**Density of states near the Fermi level, bulk modulus and volume per atom, computed for crystals with the rock-salt structure**

For 11 crystals with the rock-salt structure, this entry gives density of states near the Fermi level, bulk modulus and volume per atom as obtained from PBE+D3(BJ) calculations in VASP.

```json
[
  {"crystal": "CuO", "DOS within 0.2 eV of the Fermi level (states/eV per atom)": 0.74, "bulk modulus (GPa)": 194, "volume per atom (Å³)": 9.30},
  {"crystal": "InN", "DOS within 0.2 eV of the Fermi level (states/eV per atom)": 0.01, "bulk modulus (GPa)": 171, "volume per atom (Å³)": 12.73},
  {"crystal": "CdO", "DOS within 0.2 eV of the Fermi level (states/eV per atom)": 0.04, "bulk modulus (GPa)": 136, "volume per atom (Å³)": 13.33},
  {"crystal": "GaS", "DOS within 0.2 eV of the Fermi level (states/eV per atom)": 0.42, "bulk modulus (GPa)": 74, "volume per atom (Å³)": 17.60},
  {"crystal": "BeTe", "DOS within 0.2 eV of the Fermi level (states/eV per atom)": 0.30, "bulk modulus (GPa)": 75, "volume per atom (Å³)": 18.35},
  {"crystal": "ZnSe", "DOS within 0.2 eV of the Fermi level (states/eV per atom)": 0.28, "bulk modulus (GPa)": 80, "volume per atom (Å³)": 18.54},
  {"crystal": "GaAs", "DOS within 0.2 eV of the Fermi level (states/eV per atom)": 0.55, "bulk modulus (GPa)": 80, "volume per atom (Å³)": 18.79},
  {"crystal": "GaSe", "DOS within 0.2 eV of the Fermi level (states/eV per atom)": 0.41, "bulk modulus (GPa)": 67, "volume per atom (Å³)": 20.28},
  {"crystal": "InSe", "DOS within 0.2 eV of the Fermi level (states/eV per atom)": 0.49, "bulk modulus (GPa)": 56, "volume per atom (Å³)": 24.90},
  {"crystal": "InTe", "DOS within 0.2 eV of the Fermi level (states/eV per atom)": 0.46, "bulk modulus (GPa)": 47, "volume per atom (Å³)": 29.59},
  {"crystal": "SbTe", "DOS within 0.2 eV of the Fermi level (states/eV per atom)": 0.66, "bulk modulus (GPa)": 58, "volume per atom (Å³)": 30.32}
]
```

The volume per atom and the bulk modulus mostly move in opposite directions in this table. GaAs runs against this tendency: its volume per atom of 18.79 Å³ is larger than that of GaS (17.60 Å³), yet its bulk modulus, 80 GPa, is higher than the 74 GPa of GaS. In this set the bulk modulus is highest for CuO (194 GPa) and lowest for InTe (47 GPa). Averaged over the 3 crystals that contain tellurium, the bulk modulus is 60 GPa, against 107 GPa for the rest.